**Mean nearest-neighbour distance and density: results for crystals of two elements**

For 8 crystals of two elements, mean nearest-neighbour distance and density were calculated with vdW-DF-cx using VASP. The results are listed below. Unlike the other columns, mean atomic mass follows from the formula alone.

| crystal | mean nearest-neighbour distance (Å) | mean atomic mass (u) | density (g/cm³) |
|---|---|---|---|
| PbS (P6_3/mmc) | 2.862 | 119.63 | 6.274 |
| MoSb (CsCl type) | 2.853 | 108.86 | 10.109 |
| NbPt2 (Immm) | 2.790 | 161.02 | 17.099 |
| Ta2Pt (I4/mcm) | 2.680 | 185.66 | 17.729 |
| GaSb (zinc blende) | 2.655 | 95.74 | 5.515 |
| CuMo (P4/mmm) | 2.562 | 79.75 | 9.843 |
| CdS (R3m) | 2.535 | 72.23 | 4.780 |
| Si3Ge (Fmm2) | 2.365 | 39.22 | 2.969 |

Mean nearest-neighbour distance is largest for PbS (2.862 Å) and smallest for Si3Ge (2.365 Å). Mean nearest-neighbour distance generally follows mean atomic mass: crystals whose mean atomic mass is higher mostly have a larger mean nearest-neighbour distance. Compare Ta2Pt and PbS: Ta2Pt has the higher mean atomic mass (185.66 u, 119.63 u), yet its mean nearest-neighbour distance of 2.680 Å is smaller than that of PbS, 2.862 Å.